Films that contain phosphorus: ionisation energy, electron affinity and band gap

All ionisation energy, electron affinity and band gap values in the following table come from revPBE calculations in GPAW 26.7.0. The table covers 9 films that contain phosphorus. I took crystal structures that had already been relaxed with PBE.

```
crystal           crystal structure                    film  ionisation energy (eV)  electron affinity (eV)  band gap (eV)
AlGa4P5(100)                   Imm2                   5.8 Å                    5.43                    4.85          0.578
AlInSbP(11-20)                  R3m                   6.4 Å                    4.88                    4.66          0.224
Ga3As2P(100)                   Imm2                   6.0 Å                    5.00                    4.55          0.453
AlIn3P4(010)                     Cm                   6.2 Å                    5.22                    4.44          0.778
GaPSe4(100)                     I-4                   9.0 Å                    5.41                    4.15          1.256
Al4Ga2As3P3(100)                  –   8 Å, P at the surface                    5.37                    4.09          1.273
AlGaSbP(11-20)                 P3m1                   8.3 Å                    5.00                    3.75          1.249
Ga2AsP(100)                       –  8 Å, As at the surface                    5.30                    3.65          1.653
Ga4SbAsP2(100)                    –  8 Å, Sb at the surface                    5.10                    3.63          1.475
```

On the whole, band gap falls as electron affinity rises in this table, though not in every case. There are exceptions, such as AlGa4P5(100) and AlInSbP(11-20): AlGa4P5(100) has the larger electron affinity (4.85 eV against 4.66 eV), yet its band gap is larger (0.578 eV against 0.224 eV).